Work function and mean nearest-neighbour distance for a set of films with (110) faces

Below are work function and mean nearest-neighbour distance of 10 films with (110) faces. They come from PBEsol calculations run in GPAW.

```
crystal         crystal structure                     film  work function (eV)  mean nearest-neighbour distance (Å)
Cs(110)                       fcc                   10.7 Å                1.96                                 5.28
TiZn(110)               CsCl type                   10.9 Å                4.32                                 2.68
InAgAu(110)          half-Heusler                   11.3 Å                4.40                                 2.74
InAu(110)                  P4/mmm                    7.8 Å                4.45                                 2.92
TeSe(110)                  P4/mmm                    8.6 Å                4.48                                 2.77
Al5Ga2Cu7(110)                  –  14 Å, Ga at the surface                4.56                                 2.55
In5As3N2(110)                   –   11 Å, N at the surface                4.60                                 2.37
BeAlB(110)           half-Heusler                    8.7 Å                4.63                                 2.11
Pd(110)                       fcc                    6.9 Å                4.84                                 2.66
FePt(110)                  P4/mmm                    5.7 Å                5.10                                 2.63
```

The largest mean nearest-neighbour distance belongs to Cs(110). The smallest belongs to BeAlB(110). Where the work function is larger, the mean nearest-neighbour distance is usually smaller. InAu(110) and TiZn(110) go against the tendency. The work function is larger for InAu(110), at 4.45 eV against 4.32 eV. Its mean nearest-neighbour distance is still larger, at 2.92 Å against 2.68 Å.